For 8 films with (11-20) faces, the table gives surface energy and mean nearest-neighbour distance. Everything in it was computed with EAM in LAMMPS 22 Jul 2025.

\begin{tabular}{lrrrr}
\hline
crystal & crystal structure & film & surface energy (J/m²) & mean nearest-neighbour distance (Å) \\
\hline
CoPd(11-20) & R-3m & 6.7 Å & 1.9 & 2.5473 \\
PdPt(11-20) & R-3m & 9.8 Å & 2.2 & 2.6538 \\
CoCu(11-20) & WC type & 7.5 Å & 2.0 & 2.4717 \\
Cu(11-20) & hcp & 3.8 Å & 2.2 & 2.4954 \\
WMo6(11-20) & R-3 & 17.6 Å & 2.4 & 2.7040 \\
ZrAl(11-20) & WC type & 10.8 Å & 1.3 & 3.0045 \\
CoAg(11-20) & WC type & 8.0 Å & 1.2 & 2.5361 \\
AlCuAg2(11-20) & P3m1 & 7.1 Å & 1.2 & 2.6628 \\
\hline
\end{tabular}

The mean nearest-neighbour distance ranges from 2.4717 Å for CoCu(11-20) up to 3.0045 Å for ZrAl(11-20). I don't see any clear relation between the mean nearest-neighbour distance and the surface energy in this table.